**Lattice parameter c, Debye temperature, Young's modulus and lattice parameter b in crystals of space group Cmc2_1 that contain oxygen, calculated values**

This table covers 7 crystals of space group Cmc2_1 that contain oxygen. It shows the lattice parameter c, Debye temperature, Young's modulus and lattice parameter b of each. The values were computed with PBEsol, using Quantum ESPRESSO 7.5.

```json
[
  {"crystal": "Cu2SiO3", "c (Å)": 5.003, "elastic Debye temperature (K)": 303.2, "Young's modulus (GPa)": 55, "b (Å)": 5.159},
  {"crystal": "Si2N2O", "c (Å)": 4.867, "elastic Debye temperature (K)": 829.5, "Young's modulus (GPa)": 223, "b (Å)": 5.520},
  {"crystal": "Al2O3", "c (Å)": 4.947, "elastic Debye temperature (K)": 576.7, "Young's modulus (GPa)": 111, "b (Å)": 5.539},
  {"crystal": "Li2SnO3", "c (Å)": 5.089, "elastic Debye temperature (K)": 374.6, "Young's modulus (GPa)": 72, "b (Å)": 5.599},
  {"crystal": "Li2PbO3", "c (Å)": 5.184, "elastic Debye temperature (K)": 279.4, "Young's modulus (GPa)": 60, "b (Å)": 5.627},
  {"crystal": "Ti2N2O", "c (Å)": 5.423, "elastic Debye temperature (K)": 415.4, "Young's modulus (GPa)": 77, "b (Å)": 5.979},
  {"crystal": "Si2As2O", "c (Å)": 6.016, "elastic Debye temperature (K)": 343.3, "Young's modulus (GPa)": 69, "b (Å)": 6.306}
]
```

The Debye temperature mostly grows with the Young's modulus. A few crystals may break this pattern. Compare Li2PbO3 with Cu2SiO3. The Young's modulus is higher for Li2PbO3, at 60 GPa against 55 GPa. The Debye temperature of Li2PbO3, 279.4 K, is nevertheless lower than that of Cu2SiO3, 303.2 K. Si2N2O has the highest Debye temperature in the table, at 829.5 K. Li2PbO3 has the lowest, at 279.4 K.